**Change in volume per atom and distance to the site's neighbours for a set of bismuth-doped crystals**

This data set holds 16 bismuth-doped crystals with their change in volume per atom and distance to the site's neighbours, all calculated with PBE using VASP 6.6.1.

| crystal | crystal structure | defect | change in volume (%) | mean distance to neighbours (Å) |
|---|---|---|---|---|
| Si3N4 | P6_3/m | Bi-doped, cell of 28 atoms | 6.190 | 2.1285 |
| IrRu3O8 | Cmmm | Bi-doped, cell of 24 atoms | 5.233 | 2.1851 |
| Mg2SiGeO6 | R3 | Bi-doped, cell of 40 atoms | 3.636 | 2.2090 |
| HfSn3O8 | Cmmm | Bi-doped, cell of 24 atoms | 3.079 | 2.2299 |
| ZrTiO4 | P2_1 | Bi-doped, cell of 24 atoms | 7.487 | 2.3049 |
| Ag2PdO2 | Immm | Bi-doped, cell of 35 atoms | 3.616 | 2.3794 |
| CoNi3Si8 | Pm-3m | Bi-doped, cell of 24 atoms | 6.232 | 2.5263 |
| Al2HgS4 | spinel | Bi-doped, cell of 28 atoms | 2.956 | 2.6631 |
| Si4Ge | Imma | Bi-doped, cell of 30 atoms | 1.989 | 2.6686 |
| Cd3Te2Se | Imm2 | Bi-doped, cell of 30 atoms | 1.723 | 2.8722 |
| Mg4SiGe | P4/mmm | Bi-doped, cell of 24 atoms | 3.052 | 2.8964 |
| Cd5HgTe4Se2 | P3m1 | Bi-doped, cell of 36 atoms | 1.395 | 2.8964 |
| Te5Se | P2 | Bi-doped, cell of 24 atoms | 0.087 | 3.0121 |
| SbAs4 | C2/m | Bi-doped, cell of 30 atoms | 0.901 | 3.1115 |
| Sn2TeSe | R-3m | Bi-doped, cell of 28 atoms | 1.664 | 3.1202 |
| PbTe | rock salt | Bi-doped, cell of 32 atoms | -0.248 | 3.2219 |

Where the change in volume per atom was larger, the distance to the site's neighbours was mostly smaller. Not every pair followed it. Bi-doped ZrTiO4 had a larger change in volume per atom than Bi-doped IrRu3O8 (7.487 % against 5.233 %), but a distance to the site's neighbours of 2.3049 Å, which was larger than the 2.1851 Å of Bi-doped IrRu3O8. Bi-doped HfSn3O8 and Bi-doped Mg4SiGe had nearly the same change in volume per atom (3.079 % and 3.052 %) but clearly different distances to the site's neighbours (2.2299 Å and 2.8964 Å).